### Values of longitudinal speed of sound, Young's modulus, elastic constant C12 and Debye temperature for a set of crystals of space group P-43m

This table lists the longitudinal speed of sound, Young's modulus, elastic constant C12 and Debye temperature of 16 crystals of space group P-43m. All values were calculated with MACE-MPA-0 in MACE.

| crystal | longitudinal speed of sound (km/s) | Young's modulus (GPa) | C12 (GPa) | elastic Debye temperature (K) |
|---|---|---|---|---|
| GaB3P4 | 7.67 | 160.3 | 95 | 591.10 |
| SiGe7 | 5.22 | 108.8 | 55 | 347.33 |
| Zr4CoIr3Sb4 | 5.02 | 177.5 | 111 | 315.71 |
| GeSn4C3 | 4.92 | 102.0 | 85 | 307.07 |
| Hf4CoIr3Sb4 | 4.54 | 183.6 | 110 | 289.16 |
| In4As3P | 4.11 | 59.7 | 48 | 227.64 |
| Ga3In5Ni4 | 3.89 | 75.8 | 55 | 244.11 |
| In4As3N | 3.84 | 49.4 | 51 | 203.39 |
| Zn3Sb2P4 | 3.80 | 21.4 | 44 | 154.08 |
| Cu3BiS4 | 3.74 | 33.7 | 53 | 184.53 |
| KSrIn3P4 | 3.72 | 21.4 | 29 | 157.73 |
| In4Sb3P | 3.58 | 47.3 | 37 | 190.06 |
| Ga3In5Pd4 | 3.43 | 46.1 | 62 | 176.21 |
| Ga3In5Ir4 | 3.27 | 28.6 | 88 | 120.07 |
| Ga3In5Pt4 | 3.26 | 51.1 | 73 | 162.79 |
| Hg3Sb2P4 | 2.95 | 25.7 | 39 | 131.78 |

A rough rule holds in this set. A higher Debye temperature tends to come with a higher Young's modulus. Treat it as a tendency only. Here is a case that breaks the rule. SiGe7 has a Debye temperature of 347.33 K, Hf4CoIr3Sb4 one of 289.16 K. So the Debye temperature is higher for SiGe7. Its Young's modulus is 108.8 GPa, though, and that is lower than 183.6 GPa for Hf4CoIr3Sb4. Look also at KSrIn3P4 and Ga3In5Ir4. Here KSrIn3P4 has the higher Debye temperature of the two, with 157.73 K against 120.07 K. Still, its Young's modulus of 21.4 GPa is lower than the 28.6 GPa found for Ga3In5Ir4. Here is a series: Ga3In5Ni4 75.8 GPa, Ga3In5Pd4 46.1 GPa, Ga3In5Pt4 51.1 GPa. Going down the group, the Young's modulus goes up at some steps and down at others.